The following table collects density of states near the Fermi level and formation energy for 13 crystals of three elements. These are calculated values, obtained with PBEsol using Quantum ESPRESSO 7.5. The mean atomic mass follows from the formula alone, so it is not among the calculated results.

| crystal | mean atomic mass (u) | DOS within 0.2 eV of the Fermi level (states/eV per atom) | formation energy (eV/atom) |
|---|---|---|---|
| LiMgSb (half-Heusler) | 51.00 | 0.20 | -0.386 |
| Ti4WC5 (R-3m) | 43.54 | 0.24 | -0.768 |
| NbWMo5 (Fmm2) | 108.07 | 0.52 | -0.033 |
| CuRu2Sn (Heusler) | 96.10 | 1.40 | 0.152 |
| Al6CoRu3 (P3m1) | 52.40 | 0.51 | -0.407 |
| Ca2Ir2O5 (P4/mmm) | 60.51 | 0.64 | -1.429 |
| Ag2PdSn (P2_1/m) | 110.22 | 0.35 | -0.229 |
| Ga2CuIr (Heusler) | 98.80 | 0.40 | -0.210 |
| Zr2NbN3 (P-3m1) | 52.90 | 0.36 | -1.721 |
| Mn3GaN (Pm-3m) | 49.71 | 0.67 | -0.431 |
| NiAuO2 (P-4m2) | 71.92 | 0.63 | -0.346 |
| Nb2WMo3 (Cmm2) | 109.58 | 0.56 | -0.038 |
| Zr3Hf2N5 (Immm) | 70.07 | 0.29 | -1.971 |

- If we compare the mean atomic mass with the formation energy, we see a general tendency for a higher mean atomic mass to come with a higher formation energy.
- We should not read too much into this tendency. For Ag2PdSn the mean atomic mass is 110.22 u and for CuRu2Sn it is 96.10 u, so Ag2PdSn has the higher mean atomic mass. Its formation energy, however, is lower, at -0.229 eV/atom against 0.152 eV/atom.
- A further exception is Zr3Hf2N5 compared with LiMgSb: its mean atomic mass is higher (70.07 u against 51.00 u), yet its formation energy is lower (-1.971 eV/atom against -0.386 eV/atom).
- A similar mean atomic mass does not mean a similar formation energy. Al6CoRu3 (52.40 u) and Zr2NbN3 (52.90 u) show this, with formation energies of -0.407 eV/atom and -1.721 eV/atom.
- The formation energy of CuRu2Sn, 0.152 eV/atom, is the highest in the table, while that of Zr3Hf2N5, -1.971 eV/atom, is the lowest.